The table lists the calculated maximum shift of a host atom and defect formation energy of 16 point defects in crystals that contain sulfur, obtained at the PBE level with VASP.

```
crystal      crystal structure                                                                        defect  max. shift of a host atom (Å)  defect formation energy (eV)
Mg2Cd4Se3S3              P-3m1                                    Se vacancy (site 2 of 2), cell of 35 atoms                          0.035                         1.655
Cr2FeS4                 spinel                                                  Fe vacancy, cell of 27 atoms                          0.059                         0.658
ZrWS2                     Pmm2                                            Zr-on-W antisite, cell of 32 atoms                          0.108                        -3.442
MgZn3HgS5                  R3m                                    Zn vacancy (site 3 of 3), cell of 29 atoms                          0.121                         3.798
Zn4CdS5                    R3m                                    Zn vacancy (site 1 of 4), cell of 29 atoms                          0.204                         4.033
Zn3SeS2                     Cm  Zn interstitial, +1.2% biaxial strain in the (11-20) plane, cell of 25 atoms                          0.216                         2.934
CdZnS2                    P3m1                                                  Zn vacancy, cell of 35 atoms                          0.221                         3.954
TiSn3S8                   R-3m                                              H interstitial, cell of 25 atoms                          0.262                        -0.091
Mg3Zn3SeS5                P3m1                                     S vacancy (site 3 of 5), cell of 35 atoms                          0.268                         4.152
Sn2SeS3                   Imm2                                                  Se vacancy, cell of 23 atoms                          0.431                         1.132
Sb4Te3S3                     –                             Te vacancy (site 2 of 3), sheet, cell of 19 atoms                          0.515                         1.247
BaPbSO6                  F-43m                                                  Ba vacancy, cell of 35 atoms                          0.524                         6.593
MgZnSeS                   P3m1                                              H interstitial, cell of 37 atoms                          0.586                         1.797
Hg2SeS                    P3m1   O interstitial, −0.75% biaxial strain in the (0001) plane, cell of 37 atoms                          0.711                        -0.166
KCrS2                     R-3m                                              S interstitial, cell of 29 atoms                          0.745                         1.708
CoSbS                    P2_13                                              S interstitial, cell of 25 atoms                          1.508                         3.334
```

There was no obvious pattern connecting the defect formation energy to the maximum shift of a host atom in this set. No crystal in the table exceeded the maximum shift of a host atom of the S interstitial in CoSbS, which came to 1.508 Å, and none fell below the 0.035 Å of the Se vacancy in Mg2Cd4Se3S3. All defects were treated as neutral. Their energies assumed that atoms were exchanged with the pure elements.